### Computed net spin moments per atom of crystals of three elements

The net spin moments per atom of 12 crystals of three elements were determined by BLYP calculations in VASP 6.6.1 and are presented below. The crystal structures were relaxed beforehand with PBE. Values of the mean atomic mass follow from the formula of each crystal and are not calculation results.

```
crystal  structure  mean atomic mass (u)  net moment per atom (μB)
HfV3O8        Immm                    38                       0.3
Cr2MoN3      P-62c                    40                       0.2
TiMnP2       P-3m1                    41                       0.6
NbMoO4       I-4m2                    42                       0.4
HfMo3O8       Immm                    50                       0.5
NbMnP2       P-3m1                    52                       0.5
TiHI      P6_3/mmc                    59                       0.7
MnHI      P6_3/mmc                    61                       1.6
CaMnSe2   I4_1/amd                    63                       0.0
TiTaN2       P-6m2                    64                       0.0
CoNi6Pt     P4/mmm                    76                       0.7
CoCu6Pt     P4/mmm                    79                       0.2
```

The mean atomic mass and the net spin moment per atom do not appear to be correlated in any systematic way for these crystals.